Computed bulk modulus, elastic constant C11, density of states near the Fermi level and elastic constant C44 of crystals that contain platinum

We calculated the bulk modulus, elastic constant C11, density of states near the Fermi level and elastic constant C44 of 14 crystals that contain platinum. The method was PBEsol, and the program was VASP 6.6.1. The results fill the table below.

| crystal | structure | bulk modulus (GPa) | C11 (GPa) | DOS within 0.2 eV of the Fermi level (states/eV per atom) | C44 (GPa) |
|---|---|---|---|---|---|
| DyPtBi | half-Heusler | 89.5 | 136.8 | 2.891 | 40.33 |
| Co2NiPt | P4/mmm | 241.3 | 348.1 | 1.043 | 158.58 |
| CuAgPt2 | P4/mmm | 205.4 | 257.6 | 0.864 | 69.34 |
| ScPt3 | Cu3Au type | 228.9 | 335.1 | 0.674 | 134.50 |
| Ti2PtW | P4/mmm | 217.4 | 321.6 | 0.616 | 84.60 |
| Al3CoNiPt | P4mm | 190.7 | 259.9 | 0.476 | 116.78 |
| CuPt2W | P4/mmm | 259.6 | 467.9 | 0.438 | 146.49 |
| Co3PtSi4 | R3 | 234.4 | 351.9 | 0.426 | 83.48 |
| LiMg2Pt | Heusler | 76.2 | 101.7 | 0.365 | 58.40 |
| Cu2Pt | cubic Laves | 208.4 | 277.5 | 0.340 | 83.84 |
| Mg2Pt | antifluorite | 75.0 | 118.6 | 0.287 | 23.73 |
| LiCdPtSn | F-43m | 100.0 | 115.2 | 0.256 | 56.51 |
| Ga3Pt2 | P-3m1 | 152.9 | 199.8 | 0.227 | 49.17 |
| AlCuPt2 | P4/mmm | 222.3 | 331.6 | 0.192 | 113.12 |

Sort the crystals by elastic constant C11, and the bulk modulus mostly climbs along with it. DyPtBi and LiCdPtSn go against the trend. The elastic constant C11 is 136.8 GPa for DyPtBi and 115.2 GPa for LiCdPtSn. But the bulk modulus is 89.5 GPa for DyPtBi and 100.0 GPa for LiCdPtSn, so it is lower for DyPtBi. At the top for bulk modulus stands CuPt2W, with 259.6 GPa. At the bottom stands Mg2Pt, with 75.0 GPa. Group the crystals by whether they contain copper. The 4 that do have a mean bulk modulus of 223.9 GPa. The others have 160.6 GPa.